**Calculated surface energy and ionisation energy of films that contain nitrogen**

The following table contains calculated surface energy and ionisation energy for 10 films that contain nitrogen. All calculations used r2SCAN and were run in VASP 6.6.1.

| crystal | crystal structure | film | surface energy (J/m²) | ionisation energy (eV) |
|---|---|---|---|---|
| SiN2(110) | Pa-3 | 6.3 Å | 4.63 | 5.82 |
| AlBN2(010) | Pmc2_1 | 20.1 Å | 3.07 | 5.40 |
| AlB2N3(010) | Cc | 4.0 Å | 2.68 | 6.02 |
| Si2N2O(010) | Cmc2_1 | 11.1 Å | 2.29 | 6.79 |
| LiGe2N3(110) | Cmc2_1 | 14.3 Å | 1.54 | 5.90 |
| V2SiS2N2(11-20) | P-6m2 | 7.5 Å | 1.49 | 5.57 |
| AlBPN(11-20) | P3m1 | 7.9 Å | 1.41 | 5.34 |
| ZnGeN2(11-20) | R3m | 8.0 Å | 1.35 | 5.55 |
| YGaIn2N4(010) | Cm | 3.6 Å | 1.15 | 4.28 |
| YSc2In2N5(010) | Imm2 | 4.6 Å | 1.02 | 4.01 |

- In most cases, a crystal whose surface energy is higher also has an ionisation energy that is higher.
- SiN2(110) and Si2N2O(010) provide a counterexample. The surface energy of SiN2(110) is higher (4.63 J/m² against 2.29 J/m²), but the ionisation energy of SiN2(110) is lower (5.82 eV against 6.79 eV).
- The mean surface energy is 2.80 J/m² for the 3 crystals that contain silicon and 1.75 J/m² for those that do not.